### Computed band gap and ionisation energy of films with (110) faces

For 20 films with (110) faces, the band gap and ionisation energy were computed with GPAW using PBEsol+D3(BJ). The values are collected in the table below. Relaxation of the crystal structures had been carried out with PBEsol before the present calculations.

| crystal | crystal structure | film | band gap (eV) | ionisation energy (eV) |
|---|---|---|---|---|
| InAs(110) | zinc blende | 6.5 Å | 0.386 | 4.865 |
| Sn3TeSe3S2(110) | – | 8 Å, Te at the surface | 0.388 | 5.386 |
| SnSeS(110) | – | 8 Å, S at the surface | 0.673 | 5.815 |
| Al7As5P2(110) | – | 14 Å, P at the surface | 0.716 | 5.411 |
| AlAs(110) | – | 14 Å, As at the surface | 0.741 | 5.355 |
| MgCdSe2(110) | Pmn2_1 | 7.6 Å | 1.040 | 5.535 |
| MgSiAs2(110) | I-42d | 4.2 Å | 1.123 | 5.382 |
| Cd2As2SeO6(110) | – | 11 Å, Se at the surface | 1.594 | 6.224 |
| CaGeN2(110) | I-42d | 3.8 Å | 1.663 | 4.404 |
| GaN(110) | zinc blende | 6.4 Å | 1.712 | 5.877 |
| MgS(110) | rock salt | 20.1 Å | 1.769 | 5.062 |
| Be3Te2S(110) | – | 12 Å, S at the surface | 2.219 | 5.007 |
| LiInSe2(110) | I-42d | 4.2 Å | 2.374 | 5.807 |
| AlN(110) | zinc blende | 9.3 Å | 2.636 | 5.738 |
| AlAgS2(110) | I-42d | 4.0 Å | 2.661 | 6.326 |
| Be3Te2Se(110) | – | 12 Å, Se at the surface | 2.684 | 5.229 |
| BeTe(110) | – | 12 Å, Te at the surface | 3.361 | 5.448 |
| Na4H3F(110) | P4/mmm | 11.8 Å | 3.468 | 4.264 |
| Na2HF(110) | P4/mmm | 7.0 Å | 3.759 | 4.454 |
| SiO2(110) | C222_1 | 4.3 Å | 5.857 | 8.136 |

Within this set, SiO2(110) shows the highest ionisation energy and Na4H3F(110) the lowest. Across these crystals, ionisation energy and band gap appear to vary independently of one another.